# The shear modulus, Poisson's ratio and lattice parameter a of crystals of space group Fd-3m that contain oxygen

In the following table I have gathered the shear modulus, Poisson's ratio and lattice parameter a of 8 crystals of space group Fd-3m that contain oxygen, which were obtained from r2SCAN calculations carried out in the unnamed code.

| crystal | shear modulus (GPa) | Poisson's ratio | a (Å) |
|---|---|---|---|
| TaAgO3 | 69.42 | 0.291 | 10.42 |
| AgNbO3 | 60.09 | 0.304 | 10.42 |
| AgSbO3 | 74.49 | 0.285 | 10.29 |
| VAgO3 | 49.96 | 0.361 | 9.86 |
| AgPO3 | 103.49 | 0.307 | 9.18 |
| LiReO4 | 11.88 | 0.368 | 8.67 |
| Fe3O4 | 61.93 | 0.359 | 8.45 |
| TiO2 | 18.40 | 0.412 | 8.35 |

There is a tendency in the table for a higher shear modulus to go together with a lower Poisson's ratio, even if not every crystal fits it. Not all crystals fit this pattern, as the case of AgPO3 and TaAgO3 shows: the shear modulus of AgPO3 is higher (103.49 GPa against 69.42 GPa), while its Poisson's ratio is higher (0.307 against 0.291).